## Computed band gaps, crystals of space group I4/mcm

The table lists the band gaps of 14 crystals of space group I4/mcm, calculated with LDA in VASP 6.6.1. The geometries come from a prior relaxation with PBE. Mean atomic masses are taken from the formulas, not from the calculations.

```json
[
  {"crystal": "Ta2Co", "band gap (eV)": 0.00, "mean atomic mass (u)": 140},
  {"crystal": "CuRh2", "band gap (eV)": 0.00, "mean atomic mass (u)": 90},
  {"crystal": "CuRu2", "band gap (eV)": 0.00, "mean atomic mass (u)": 89},
  {"crystal": "Co2Cu", "band gap (eV)": 0.00, "mean atomic mass (u)": 60},
  {"crystal": "Ni2B", "band gap (eV)": 0.00, "mean atomic mass (u)": 43},
  {"crystal": "KInTe2", "band gap (eV)": 0.87, "mean atomic mass (u)": 102},
  {"crystal": "SrSnO3", "band gap (eV)": 1.50, "mean atomic mass (u)": 51},
  {"crystal": "CsPbBr3", "band gap (eV)": 1.74, "mean atomic mass (u)": 116},
  {"crystal": "MgTiO3", "band gap (eV)": 2.05, "mean atomic mass (u)": 24},
  {"crystal": "CsSn2Br5", "band gap (eV)": 2.31, "mean atomic mass (u)": 96},
  {"crystal": "Ba3GeO5", "band gap (eV)": 2.56, "mean atomic mass (u)": 63},
  {"crystal": "CsPb2Br5", "band gap (eV)": 2.89, "mean atomic mass (u)": 118},
  {"crystal": "SrZrO3", "band gap (eV)": 3.54, "mean atomic mass (u)": 45},
  {"crystal": "CsBa2Br5", "band gap (eV)": 4.11, "mean atomic mass (u)": 101}
]
```

The mean atomic mass hardly separates KInTe2 (102 u) from CsBa2Br5 (101 u), while the band gap does, with 0.87 eV against 4.11 eV. The table shows no clear relation between mean atomic mass and band gap. The 3 crystals that contain copper have a mean band gap of 0.00 eV, the others one of 1.96 eV.